Here we compare 13 crystals that contain aluminium. We calculate their minimum optical phonon frequency, effective electron mass and volume per atom with r2SCAN, using the unnamed code. The mean atomic mass does not come from the calculations. It follows from the formula.

| crystal | structure | min. optical phonon at Γ (cm⁻¹) | electron mass (mₑ) | volume per atom (Å³) | mean atomic mass (u) |
|---|---|---|---|---|---|
| AlIn2B3N6 | P31m | -203.99 | 0.3 | 9.7 | 31.09 |
| AlGaTeO6 | P-42_1m | 136.53 | 0.3 | 10.0 | 35.59 |
| ScAlO3 | R-3 | 237.41 | 2.7 | 10.0 | 23.99 |
| YAlO3 | I4/mcm | -169.45 | 0.6 | 10.0 | 32.78 |
| SrHfAl2O6 | R32 | -229.85 | 0.7 | 10.2 | 41.61 |
| TaAlPb2O6 | Fm-3m | 13.47 | 0.3 | 12.1 | 71.83 |
| AlGa2AsN2 | C222_1 | 123.44 | 0.1 | 14.3 | 44.89 |
| AlPO4 | I-4 | 126.15 | 0.6 | 15.4 | 20.33 |
| AlAuS2 | I-42d | -50.48 | 0.2 | 20.8 | 72.02 |
| AlGaIn2S6 | P-6m2 | -110.41 | 0.1 | 20.9 | 51.87 |
| AlGaInP3 | Cm | 85.57 | 0.3 | 22.0 | 50.74 |
| Al2GaIn2As5 | R3m | 37.10 | 0.1 | 25.0 | 72.79 |
| GaAlSb2 | P3m1 | 47.07 | 0.1 | 29.1 | 85.06 |

The volume per atom and the mean atomic mass mostly go up together in this table. Compare AlPO4 and AlGaTeO6. The volume per atom of AlPO4 is larger, 15.4 Å³ against 10.0 Å³, but its mean atomic mass is lower: 20.33 u against 35.59 u.

In this table, a negative frequency marks an imaginary mode. An imaginary mode tells us that the structure is not stable in this form.